Computed transverse speed of sound, density and shear modulus of crystals of two elements

This table holds calculated values, not measured ones: the transverse speed of sound, density and shear modulus of 16 crystals of two elements, obtained with LDA in Quantum ESPRESSO.

| crystal | structure | transverse speed of sound (km/s) | density (g/cm³) | shear modulus (GPa) |
|---|---|---|---|---|
| RhIr | P4/mmm | 3.5 | 18.08 | 216 |
| TiFe | CsCl type | 3.8 | 7.17 | 103 |
| VMo | CsCl type | 3.0 | 8.93 | 83 |
| ZnO | rock salt | 3.2 | 7.21 | 76 |
| LaP | rock salt | 3.0 | 5.39 | 48 |
| YAu2 | I4/mmm | 1.8 | 13.65 | 46 |
| CaS | rock salt | 4.0 | 2.78 | 45 |
| LaS | rock salt | 2.8 | 5.92 | 45 |
| SrF2 | fluorite | 2.9 | 4.59 | 38 |
| YZn | CsCl type | 2.4 | 6.13 | 35 |
| HgTe | rock salt | 1.5 | 10.35 | 23 |
| HgS | wurtzite | 1.4 | 7.84 | 16 |
| HgTe | wurtzite | 1.3 | 8.10 | 14 |
| BaCl2 | fluorite | 1.9 | 3.80 | 14 |
| Cs2Te | antifluorite | 1.0 | 4.10 | 4 |
| AuBr | rock salt | 0.6 | 10.68 | 4 |

Of all the crystals here, CaS has the highest transverse speed of sound (4.0 km/s), while AuBr has the lowest (0.6 km/s). As a tendency, the shear modulus and the transverse speed of sound rise together in this table. VMo and CaS go against this: with 83 GPa against 45 GPa, VMo has the higher shear modulus, while its transverse speed of sound (3.0 km/s) is lower than that of CaS (4.0 km/s). The mean transverse speed of sound is 1.3 km/s for the 3 crystals that contain tellurium and 2.6 km/s for all other crystals here.

As a rule, LDA underestimates volumes slightly and therefore overestimates densities slightly.